# Elastic constant C44 and elastic constant C11 of crystals that contain tin

The table below contains 16 crystals that contain tin. For each of them it gives the elastic constant C44 and elastic constant C11, which were calculated with SevenNet-0 using SevenNet 0.13.0.

| crystal | structure | C44 (GPa) | C11 (GPa) |
|---|---|---|---|
| Hg2SnF6 | P-62m | 20.09 | 20 |
| MgPd2Sn2 | P4/nmm | 2.32 | 50 |
| CdSn2Te2Se | P3m1 | 20.44 | 57 |
| Sn4PbTe4Se | I4/mmm | 10.07 | 65 |
| CuAg2Sn | P3m1 | 13.02 | 92 |
| Cu5Au3Sn8 | P-3m1 | 21.47 | 94 |
| Ca3SnS | Pm-3m | 15.34 | 96 |
| In6IrSn2O8 | Fm-3m | 9.61 | 163 |
| HgSnCO | R3m | 31.40 | 178 |
| SnC | zinc blende | 98.15 | 221 |
| Sr2HfSnO6 | P4/m | 84.14 | 231 |
| BaSnO3 | cubic perovskite | 82.57 | 241 |
| V10Si3Sn3 | P-62m | 45.68 | 243 |
| ZrSnPb2O6 | P4/mmm | 61.42 | 251 |
| ZrHfSnO6 | P3m1 | 140.97 | 338 |
| SiSn3O8 | R-3 | 85.72 | 394 |

SiSn3O8 has the highest elastic constant C11 in this set, 394 GPa, while Hg2SnF6 has the lowest, 20 GPa. The elastic constant C11 and the elastic constant C44 tend to go together in this table: a higher elastic constant C11 usually comes with a higher elastic constant C44. In6IrSn2O8 and CdSn2Te2Se go against this tendency. The elastic constant C11 of In6IrSn2O8 (163 GPa) is higher than that of CdSn2Te2Se (57 GPa), yet its elastic constant C44 (9.61 GPa) is lower than the elastic constant C44 of CdSn2Te2Se (20.44 GPa). The same kind of exception appears for ZrSnPb2O6 and SnC. Although ZrSnPb2O6 has the higher elastic constant C11, with 251 GPa against 221 GPa, the elastic constant C44 of ZrSnPb2O6 is lower, at 61.42 GPa compared with 98.15 GPa for SnC. The mean elastic constant C11 is 257 GPa for the 7 crystals that contain oxygen and 104 GPa for all the others.